This table reports calculated longitudinal speed of sound and Young's modulus for 17 crystals that contain antimony. All values come from MACE-MPA-0 calculations performed in MACE 0.3.16.

| crystal | structure | longitudinal speed of sound (km/s) | Young's modulus (GPa) |
|---|---|---|---|
| ZnCdSn2Sb4 | Ama2 | 3.1 | 28 |
| Sn2Sb2O7 | P2_1/c | 3.4 | 35 |
| In3SbAsP | P3m1 | 3.8 | 50 |
| In4SbAs2P | I-4 | 3.9 | 53 |
| GaIn3SbAs3 | Pmm2 | 3.8 | 55 |
| AlGa2In2Sb5 | Cm | 3.8 | 57 |
| Al2GaBSb4 | Pmm2 | 4.3 | 63 |
| Al2Ga2Sb3As | P-4m2 | 4.4 | 68 |
| Zn4B3SbO10 | Cm | 4.7 | 71 |
| Al2SbAs | P-4m2 | 5.0 | 73 |
| Cr2BiSbO6 | R3 | 5.1 | 75 |
| Gd4BiSbO4 | Pmmn | 3.8 | 85 |
| Al2Ga2SbN3 | Pm | 4.8 | 91 |
| LaRu2SbO6 | R3 | 5.0 | 97 |
| InB5Sb4P2 | P3m1 | 5.6 | 112 |
| B4SbAsP2 | Cm | 7.3 | 177 |
| Ta2NbSb | Ama2 | 5.2 | 225 |

With a longitudinal speed of sound of 7.3 km/s, B4SbAsP2 stands at the top of the set. ZnCdSn2Sb4 stands at the bottom, with 3.1 km/s. Crystals with a higher longitudinal speed of sound tend to have a higher Young's modulus as well, although the trend is not without exceptions. Al2Ga2Sb3As and Gd4BiSbO4 go against this tendency. Al2Ga2Sb3As has the higher longitudinal speed of sound of the two (4.4 km/s against 3.8 km/s). Yet its Young's modulus is lower: 68 GPa against 85 GPa. The 4 crystals that contain boron have a mean longitudinal speed of sound of 5.5 km/s, compared with 4.2 km/s for the remaining ones.